Results for crystals that contain nickel: volume per atom, density of states near the Fermi level and Fermi velocity

For 14 crystals that contain nickel, the volume per atom, density of states near the Fermi level and Fermi velocity were calculated with PBEsol in VASP and are given below.

| crystal | volume per atom (Å³) | DOS within 0.2 eV of the Fermi level (states/eV per atom) | mean Fermi velocity (×10⁵ m/s) |
|---|---|---|---|
| NiAuPd2 (P3m1) | 14.32 | 1.4 | 2.36 |
| NiRu2Mo (P-6m2) | 13.24 | 1.3 | 3.09 |
| CoNi2Pt (R-3m) | 11.89 | 1.2 | 3.06 |
| CoNiMo (I4mm) | 11.89 | 1.2 | 2.85 |
| FeNiPt2 (P2/m) | 13.28 | 1.0 | 3.44 |
| MnFeNiPd (Pmm2) | 12.46 | 0.9 | 3.12 |
| NbAl2Ni (I-4m2) | 14.40 | 0.8 | 2.95 |
| LaNi (Cmcm) | 21.66 | 0.8 | 3.96 |
| NiWMo2 (Cmm2) | 14.24 | 0.8 | 4.66 |
| NbGaNi2 (Heusler) | 12.88 | 0.6 | 3.29 |
| MgNi (CsCl type) | 13.65 | 0.6 | 4.15 |
| NiTeSe (P3m1) | 19.34 | 0.5 | 5.54 |
| NiCuSi (half-Heusler) | 12.91 | 0.5 | 8.19 |
| MgNi2Sb (Heusler) | 14.17 | 0.4 | 6.32 |

The density of states near the Fermi level ranges from 0.4 states/eV per atom for MgNi2Sb to 1.4 states/eV per atom for NiAuPd2. Density of states near the Fermi level and Fermi velocity mostly move in opposite directions in this set. The trend does not hold for FeNiPt2 compared with NbAl2Ni. With a density of states near the Fermi level of 1.0 states/eV per atom against 0.8 states/eV per atom, FeNiPt2 still has the higher Fermi velocity, 3.44 ×10⁵ m/s against 2.95 ×10⁵ m/s. Of the entries, 3 contain molybdenum. Their mean density of states near the Fermi level is 1.1 states/eV per atom, compared with 0.8 states/eV per atom for the remainder.